For 14 crystals that contain scandium, we calculated the Poisson's ratio, Debye temperature, volume per atom and Young's modulus with SevenNet-l3i5, using SevenNet 0.13.0. The results are collected in the table.

```
crystal      structure  Poisson's ratio  elastic Debye temperature (K)  volume per atom (Å³)  Young's modulus (GPa)
ScAl2GaO6          R32            0.299                          722.2                 9.857                  251.1
YScAl2O6            R3            0.298                          652.5                10.904                  212.4
ScAlGa2N4           Cm            0.304                          633.4                 9.943                  243.9
Sc2ZnO4         spinel            0.297                          574.9                12.193                  175.4
CaSc2SnO6          R-3            0.273                          546.0                13.588                  165.7
Sc2GaInO6           R3            0.325                          529.8                11.813                  180.5
Sc2AlIn3N6          Pm            0.309                          510.8                11.892                  203.8
Na3Sc3Ga2N6        P-6            0.271                          474.1                13.807                  109.9
Sc3AlCu2O8        R-3m            0.348                          470.4                11.536                  116.6
LuScTi2O7         C2/c            0.350                          429.1                13.908                  119.1
ScIn3N4           P3m1            0.334                          373.6                15.681                  123.3
ScVNi2          P4/mmm            0.386                          351.1                14.120                  110.6
ScGaP2O8           P-4            0.198                          307.6                18.018                   33.8
ScRuBi2O6           R3            0.349                          306.9                13.361                  104.8
```

Crystals with a higher Debye temperature tend to have a smaller volume per atom. CaSc2SnO6 and Sc3AlCu2O8 go against this tendency. The Debye temperature is 546.0 K for CaSc2SnO6 and 470.4 K for Sc3AlCu2O8, so it is higher for CaSc2SnO6, but the volume per atom of CaSc2SnO6 is larger: 13.588 Å³ compared with 11.536 Å³. Compare ScGaP2O8 and ScRuBi2O6. Their Debye temperature is almost equal, at 307.6 K and 306.9 K, while the volume per atom is 18.018 Å³ for ScGaP2O8 and 13.361 Å³ for ScRuBi2O6.